For 9 crystals of space group P4mm that contain rhodium, the elastic constant C44, elastic constant C33 and lattice parameter a given here were calculated with PET-OMat-S, using UPET.

| crystal | C44 (GPa) | C33 (GPa) | a (Å) |
|---|---|---|---|
| Al2CuRh | 84.8 | 249.43 | 3.26 |
| TaAlRhRu | 90.0 | 266.25 | 3.04 |
| Al3CuPtRh3 | 104.1 | 276.08 | 3.02 |
| TiAlCoRh | 85.4 | 216.31 | 3.02 |
| Al3CoPtRh | 100.5 | 225.94 | 3.01 |
| Al3NiRhIr | 114.9 | 237.46 | 2.98 |
| AlRhRuMo | 143.6 | 295.93 | 2.89 |
| NbAlCuRh | 113.8 | 210.02 | 2.88 |
| FePdRh2 | 105.3 | 243.75 | 2.71 |

Al2CuRh shows the largest lattice parameter a in the table (3.26 Å), while the smallest belongs to FePdRh2 (2.71 Å). Taken as a whole, the table shows a tendency for the elastic constant C44 to be lower in crystals whose lattice parameter a is larger. Al3NiRhIr goes against this trend. Its lattice parameter a is larger than that of FePdRh2, 2.98 Å against 2.71 Å. Yet its elastic constant C44 is higher, 114.9 GPa against 105.3 GPa. With lattice parameters a of 2.89 Å and 2.88 Å, AlRhRuMo and NbAlCuRh are almost alike in this respect, yet their elastic constants C44 of 143.6 GPa and 113.8 GPa are clearly apart.